## Calculated longitudinal speed of sound, Young's modulus, Debye temperature and density for crystals of the CsCl type

The table lists the longitudinal speed of sound, Young's modulus, Debye temperature and density of 6 crystals of the CsCl type, all calculated with HSE06 in the unnamed plane-wave code.

```
crystal	longitudinal speed of sound (km/s)	Young's modulus (GPa)	elastic Debye temperature (K)	density (g/cm³)
ScCu	5.333	113	373.8	5.174
GaPd	4.313	86	241.1	9.951
VMo	5.980	125	315.3	8.670
FeSn	4.626	90	247.0	9.968
AlPd	5.606	158	379.5	7.790
ScCo	6.577	220	527.9	5.801
```

No crystal in the table exceeds the density of FeSn, and none falls below that of ScCu. As the Debye temperature grows, the density tends to fall, though not in every case. An exception appears between FeSn (Debye temperature 247.0 K, density 9.968 g/cm³) and GaPd (Debye temperature 241.1 K, density 9.951 g/cm³). The Debye temperature is higher for FeSn, but its density is higher.